## Table of density of states near the Fermi level and volume per atom for crystals that contain iridium

The following table collects the calculated density of states near the Fermi level and volume per atom of 6 crystals that contain iridium. The calculations were carried out in the unnamed plane-wave code at the r2SCAN+D3(BJ)-ATM level. The column of mean atomic masses does not derive from the calculations. It follows from the composition given by the formula.

| crystal | structure | DOS within 0.2 eV of the Fermi level (states/eV per atom) | mean atomic mass (u) | volume per atom (Å³) |
|---|---|---|---|---|
| CuIrW2 | Pmm2 | 0.606 | 155.9 | 14.281 |
| CuIrMo2 | Pmm2 | 0.658 | 111.9 | 14.127 |
| Nb2CuIr | Pmm2 | 0.795 | 110.4 | 15.314 |
| IrO2 | rutile | 0.469 | 74.7 | 10.568 |
| Ti3IrSi4 | Pm | 0.483 | 56.0 | 14.178 |
| TiIrO4 | Cmmm | 0.370 | 50.7 | 10.553 |

The density of states near the Fermi level ranges from 0.370 states/eV per atom for TiIrO4 to 0.795 states/eV per atom for Nb2CuIr. The volume per atom and the density of states near the Fermi level tend to rise together across the table. An exception is CuIrW2 compared with CuIrMo2. Although CuIrW2 has the larger volume per atom, 14.281 Å³ against 14.127 Å³, its density of states near the Fermi level of 0.606 states/eV per atom is lower than the 0.658 states/eV per atom of CuIrMo2. The mean density of states near the Fermi level is 0.686 states/eV per atom over the 3 crystals that contain copper and 0.441 states/eV per atom over the remaining ones.